Point defects in crystals that contain gallium: computed maximum atomic spin moment and maximum gap near the Fermi level

For 8 point defects in crystals that contain gallium we compute the maximum atomic spin moment and maximum gap near the Fermi level with WC in SIESTA 5.4.2. The table gives the values. The crystal structures stem from an earlier relaxation with r2SCAN.

```
crystal   crystal structure                                      defect  max. spin moment of an atom (μB)  max. gap near the Fermi level (eV)
YGa2N3                 P3m1                  Zn-doped, cell of 24 atoms                              0.20                                1.14
Al3GaO6                  Cm                   N-doped, cell of 40 atoms                              0.57                                3.00
InGaZnO4                R3m                  Li-doped, cell of 49 atoms                              0.24                                1.44
LuGaO3               P6_3cm                  Ti-doped, cell of 30 atoms                              0.79                                2.78
GaAlN2                   Cm                   C-doped, cell of 24 atoms                              0.52                                2.24
ZnGa2O4              spinel                Ga vacancy, cell of 27 atoms                              0.46                                1.97
Ga2S3                  P6_1                  As-doped, cell of 30 atoms                              0.44                                1.23
Ga3AsN2              Cmc2_1  Ga vacancy (3-fold site), cell of 35 atoms                              0.35                                0.61
```

In most cases a larger maximum gap near the Fermi level comes with a larger maximum atomic spin moment. Zn-doped YGa2N3 departs from this tendency. Its maximum gap near the Fermi level is larger than that of the Ga vacancy in Ga3AsN2 (1.14 eV against 0.61 eV), but its maximum atomic spin moment is smaller (0.20 μB against 0.35 μB). The maximum atomic spin moment is largest for Ti-doped LuGaO3, at 0.79 μB, and smallest for Zn-doped YGa2N3, at 0.20 μB.